Calculated minimum direct gap and effective hole mass of crystals that contain germanium

Runs with vdW-DF-cx in SIESTA 5.4.2 give the minimum direct gap and effective hole mass of 7 crystals that contain germanium shown below. The crystal structures come from an earlier relaxation with PBEsol. Unlike the other values, the mean atomic mass follows directly from the formula.

\begin{tabular}{lrrrr}
\hline
crystal & structure & minimum direct gap (eV) & hole mass (mₑ) & mean atomic mass (u) \\
\hline
Al4GeO8 & C2/m & 3.81 & 4.828 & 24 \\
GeO2 & P4\_12\_12 & 3.35 & 2.721 & 35 \\
HfGeO4 & Cmmm & 1.52 & 1.697 & 53 \\
ZrGeO4 & Cmmm & 1.25 & 1.687 & 38 \\
MgGeN2 & Pna2\_1 & 2.86 & 0.557 & 31 \\
Si3GeSn & Cm & 0.61 & 0.142 & 55 \\
Cs2GePbI6 & Fm-3m & 0.72 & 0.066 & 131 \\
\hline
\end{tabular}

The minimum direct gap ranges from 0.61 eV for Si3GeSn to 3.81 eV for Al4GeO8. A larger minimum direct gap mostly comes with a lower mean atomic mass. Exceptions exist, among them GeO2 and MgGeN2. The minimum direct gap of GeO2 is larger (3.35 eV versus 2.86 eV), while its mean atomic mass is higher (35 u versus 31 u).